### Films with (11-20) faces compared by density of states near the Fermi level and work function

The table below lists 14 films with (11-20) faces with their density of states near the Fermi level and work function, all of them calculated with r2SCAN in VASP 6.6.1. All crystal structures had been relaxed with PBEsol before these calculations were run.

```
crystal          crystal structure                    film  DOS within 0.2 eV of the Fermi level (states/eV per atom)  work function (eV)
AlNi(11-20)                   P3m1                   5.4 Å                                                       0.78                4.38
ZrAs(11-20)               P6_3/mmc                   5.7 Å                                                       0.44                3.95
Si2GeC(11-20)                  R3m                   6.7 Å                                                       0.26                4.64
TiAl(11-20)                WC type                   7.1 Å                                                       0.73                3.39
YB2(11-20)                  P6/mmm                  11.5 Å                                                       0.35                2.95
MoN(11-20)                 WC type                   4.3 Å                                                       0.69                4.06
GeSb2Se4(11-20)               R-3m                   9.7 Å                                                       0.27                4.97
CaSi2(11-20)                  R-3m                   7.7 Å                                                       0.25                3.55
CaMn2P2(11-20)               P-3m1                   3.7 Å                                                       0.54                3.40
MoP(11-20)                P6_3/mmc                   8.0 Å                                                       0.73                4.46
Nb2CN(11-20)                  P3m1                   8.1 Å                                                       0.49                3.80
HfB2(11-20)                      –  8 Å, Hf at the surface                                                       0.40                4.32
WMo6(11-20)                    R-3                  17.6 Å                                                       0.62                4.22
AuPd(11-20)                   R-3m                   7.1 Å                                                       0.64                4.87
```

If you try to line up the densities of states near the Fermi level against the work functions, no clear pattern comes out for these crystals.